The following values of band gap and formation energy were obtained from PBEsol calculations in VASP 6.6.1 for 13 crystals that contain caesium.

| crystal | structure | band gap (eV) | formation energy (eV/atom) |
|---|---|---|---|
| Cs2Ca2BrCl5 | Cmmm | 5.0 | -2.300 |
| CsLuCl4 | R-3m | 4.8 | -2.164 |
| Cs2NbW2SbO12 | C2/m | 2.9 | -2.272 |
| Cs2MnF4 | I4/mmm | 2.6 | -2.601 |
| Cs3La2LuS6 | C2/m | 2.2 | -1.887 |
| CsLuCdSe3 | Cmcm | 2.0 | -1.314 |
| Cs2SeBr6 | Fm-3m | 1.7 | -1.139 |
| Cs4SnPbCl12 | P4/mmm | 1.6 | -1.499 |
| CsS | P-62m | 1.5 | -0.990 |
| Cs2Te3 | Cmc2_1 | 0.5 | -0.751 |
| Cs2WI3Br3 | R3m | 0.0 | -1.053 |
| Cs5Sr2Bi3 | I4/mmm | 0.0 | -0.550 |
| CsLiBi2O6 | R3 | 0.0 | -1.091 |

The table shows a tendency for the formation energy to be lower in crystals whose band gap is larger. One exception concerns CsLuCl4 and Cs2MnF4. The band gap is larger for CsLuCl4 (4.8 eV) than for Cs2MnF4 (2.6 eV), while the formation energy of CsLuCl4, at -2.164 eV/atom, is higher than that of Cs2MnF4, at -2.601 eV/atom.